# Computed surface energy and mean nearest-neighbour distance for films that contain oxygen

I computed the surface energy and mean nearest-neighbour distance for 8 films that contain oxygen with SevenNet-0+D3(BJ), using SevenNet, and collect the results in the following table.

| crystal | crystal structure | film | surface energy (J/m²) | mean nearest-neighbour distance (Å) |
|---|---|---|---|---|
| HfSnO4(010) | P2_1/m | 7.0 Å | 1.39 | 1.9947 |
| TiO2(100) | P4_2/mnm | 4.6 Å | 0.92 | 1.8290 |
| SiO2(100) | P4_12_12 | 10.1 Å | 1.90 | 1.6095 |
| ZrHfO4(010) | P2_1/c | 4.8 Å | 1.40 | 1.9780 |
| Cs2O(11-20) | R-3m | 14.4 Å | 0.31 | 2.7245 |
| Al2O3(110) | C2/m | 8.6 Å | 2.17 | 1.7666 |
| Au2O3(010) | Fdd2 | 6.4 Å | 0.99 | 1.9916 |
| MgO(001) | rock salt | 10.4 Å | 1.31 | 2.0976 |

In most cases, the crystal with the larger mean nearest-neighbour distance has the lower surface energy. Not every pair follows this. For HfSnO4(010) the mean nearest-neighbour distance is 1.9947 Å and for TiO2(100) it is 1.8290 Å, so HfSnO4(010) has the larger mean nearest-neighbour distance, yet the surface energy of HfSnO4(010), 1.39 J/m², is higher than that of TiO2(100), 0.92 J/m².